# Minimum direct gaps for crystals of space group Pm, as calculated

For 15 crystals of space group Pm, the table gives the minimum direct gaps. These are calculated values, obtained with rev-vdW-DF2 in CP2K 2026.2. We did not relax the structures with the same method: that step had already been done with PBE. Unlike the other columns, the mean atomic mass needs no calculation of this kind, since the formula alone fixes it.

| crystal | mean atomic mass (u) | minimum direct gap (eV) |
|---|---|---|
| HfGe2N4 | 54.3 | 1.337 |
| Ga3BSb4N8 | 51.2 | 0.704 |
| Ga3In4BN8 | 49.5 | 0.310 |
| Ge2SnN4 | 45.7 | 0.927 |
| SiGe5N8 | 35.9 | 2.251 |
| ScAl2InN4 | 33.7 | 2.090 |
| Ge2SiN4 | 32.8 | 2.774 |
| Sc4Ga3BN8 | 32.0 | 2.254 |
| HfSi5N8 | 30.8 | 2.949 |
| YScAl2N4 | 30.5 | 2.574 |
| ScAl2GaN4 | 28.1 | 2.926 |
| Al4Ga3BN8 | 27.5 | 2.988 |
| ZrSi5N8 | 24.6 | 2.648 |
| Si5GeN8 | 23.2 | 4.179 |
| ScAl2BN4 | 20.7 | 3.174 |

- In most of the table, the minimum direct gap falls as the mean atomic mass rises, so that a higher mean atomic mass tends to come with a smaller minimum direct gap.
- HfSi5N8 and ZrSi5N8 go against the tendency. Although the mean atomic mass of HfSi5N8 is higher (30.8 u versus 24.6 u), its minimum direct gap is larger than that of ZrSi5N8 (2.949 eV versus 2.648 eV).
- A further exception is found for HfGe2N4 and Ga3In4BN8. The mean atomic mass of HfGe2N4 is higher (54.3 u against 49.5 u), but its minimum direct gap of 1.337 eV is larger than the 0.310 eV of Ga3In4BN8.
- The minimum direct gap is largest for Si5GeN8, at 4.179 eV, and smallest for Ga3In4BN8, at 0.310 eV.
- If we take the 5 crystals that contain silicon, their minimum direct gap averages 2.960 eV. For the rest of the table the average is 1.928 eV.